Point defects in crystals that contain carbon compared by distance to the site's neighbours and density of states near the Fermi level

For 12 point defects in crystals that contain carbon we calculated the distance to the site's neighbours and density of states near the Fermi level with LDA, using CP2K. The results are collected in the table below.

| crystal | crystal structure | defect | mean distance to neighbours (Å) | DOS within 0.4 eV of the Fermi level (states/eV per atom) |
|---|---|---|---|---|
| Al2CS | R3m | 14.3% P | 1.78 | 0.171 |
| V2SiC | R-3m | 25% N | 1.96 | 0.913 |
| Si2GeC | P6_3mc | 25% Ga | 2.03 | 0.143 |
| CrMoC2 | P6_3/mmc | 12.5% Co | 2.05 | 0.544 |
| SiC | Cm | N-doped, cell of 30 atoms | 2.10 | 0.145 |
| BAsC2 | Pmm2 | 25% O, +1% biaxial strain in the (100) plane | 2.19 | 0.004 |
| Ti5CN4 | R-3m | 20% Zr | 2.22 | 0.344 |
| Si3C | P-4m2 | 3.33% P, +1.2% biaxial strain in the (001) plane | 2.25 | 0.082 |
| Si7Ge3C4 | R3m | 25% P | 2.25 | 0.241 |
| Zr2Al4C5 | R-3m | 25% Cd | 2.31 | 0.318 |
| Si3Ge2C | P3m1 | 8.33% Ga, +2.25% biaxial strain in the (0001) plane | 2.40 | 0.122 |
| V2AlC | P6_3/mmc | 12.5% Zn | 2.77 | 0.527 |

The distance to the site's neighbours spans a range from 1.78 Å for Al2CS with 14.3% P up to 2.77 Å for V2AlC with 12.5% Zn. There is no clear connection here between density of states near the Fermi level and distance to the site's neighbours.